Films with (100) faces that contain oxygen: ionisation energy and surface energy

For each of 9 films with (100) faces that contain oxygen, the ionisation energy and surface energy were calculated with LDA in SIESTA 5.4.2 and entered in the table below.

| crystal | crystal structure | film | ionisation energy (eV) | surface energy (J/m²) |
|---|---|---|---|---|
| Ga2O3(100) | C2/m | 17.9 Å | 7.356 | 0.9 |
| Ca4SbPO(100) | I4mm | 4.5 Å | 2.304 | 0.9 |
| HfTiO4(100) | I-4m2 | 3.9 Å | 7.336 | 1.0 |
| ZnO(100) | P4_2/mnm | 8.3 Å | 5.887 | 1.1 |
| TiO2(100) | rutile | 9.2 Å | 7.839 | 1.2 |
| TaAlO4(100) | I-4m2 | 7.6 Å | 7.203 | 1.3 |
| GeO2(100) | rutile | 11.2 Å | 8.512 | 1.4 |
| CaMnO3(100) | Pnma | 5.3 Å | 5.037 | 1.4 |
| HfO2(100) | P4_2/nmc | 7.1 Å | 5.977 | 1.5 |

The surface energy and the ionisation energy show no evident connection here.